Films that contain antimony: electron affinity and minimum direct gap

The table lists the electron affinity and minimum direct gap of 12 films that contain antimony, calculated with LDA in VASP 6.6.1. Before these calculations, the structures had been relaxed with PBE.

```
crystal             crystal structure    film  electron affinity (eV)  minimum direct gap (eV)
GaSb(110)                 zinc blende   4.4 Å                   4.201                    1.206
Bi2Sb2Te3Se3(010)                  Cm   8.4 Å                   4.363                    0.908
Ga3Sb2As(010)                    Imm2  12.9 Å                   4.536                    0.227
Sn2Sb2Se5(010)                     Cm   5.9 Å                   3.974                    1.107
AlGaSbAs(11-20)                  P3m1   4.2 Å                   4.038                    1.599
Ge2BiSbTe5(010)                    Cm  12.3 Å                   4.324                    0.626
GaAlSb2(11-20)                    R3m   8.8 Å                   4.246                    0.948
BiSb2I2Br(100)                   P2_1   8.7 Å                   4.475                    1.161
InSb(10-10)                  wurtzite  16.2 Å                   4.509                    0.214
Al3Ga2SbAs4(11-20)                R3m   8.3 Å                   4.347                    1.264
GaInSbAs(100)                    Pmm2  10.9 Å                   4.419                    0.327
GaIn2SbAs2(11-20)                P3m1   4.4 Å                   4.026                    1.472
```

At 4.536 eV, the electron affinity of Ga3Sb2As(010) is the largest in the table. That of Sn2Sb2Se5(010), at 3.974 eV, is the smallest. As a rule, the minimum direct gap is smaller where the electron affinity is larger, with some exceptions. BiSb2I2Br(100) has a larger electron affinity than Ge2BiSbTe5(010) (4.475 eV against 4.324 eV). Its minimum direct gap, at 1.161 eV, is nevertheless larger than the 0.626 eV of Ge2BiSbTe5(010).